# Results for crystals that contain titanium: linear thermal expansion coefficient at 300 K, bulk modulus and entropy at 298 K

For 7 crystals that contain titanium, the linear thermal expansion coefficient at 300 K, bulk modulus and entropy at 298 K were computed at the LDA level with VASP 6.6.1. The table gives the results.

| crystal | structure | linear thermal expansion at 300 K (×10⁻⁶/K) | bulk modulus (GPa) | entropy at 298 K (J/(K·mol of atoms)) |
|---|---|---|---|---|
| TiNbRu2 | Heusler | 7.4 | 259 | 32.2 |
| TiAlN2 | P4/mmm | 6.9 | 289 | 12.7 |
| TiNbMo2 | Heusler | 6.7 | 219 | 30.2 |
| TiN | rock salt | 6.1 | 319 | 14.1 |
| MgTiB4 | Pmmm | 6.0 | 215 | 10.1 |
| HfTiH4 | P4/mmm | 5.2 | 160 | 11.2 |
| TiH2 | I4/mmm | 5.2 | 159 | 8.7 |

As the entropy at 298 K grows, the linear thermal expansion coefficient at 300 K tends to grow with it, though not in every case. An exception appears between TiNbMo2 (entropy at 298 K 30.2 J/(K·mol of atoms), linear thermal expansion coefficient at 300 K 6.7 ×10⁻⁶/K) and TiAlN2 (entropy at 298 K 12.7 J/(K·mol of atoms), linear thermal expansion coefficient at 300 K 6.9 ×10⁻⁶/K). The entropy at 298 K is higher for TiNbMo2, but its linear thermal expansion coefficient at 300 K is smaller.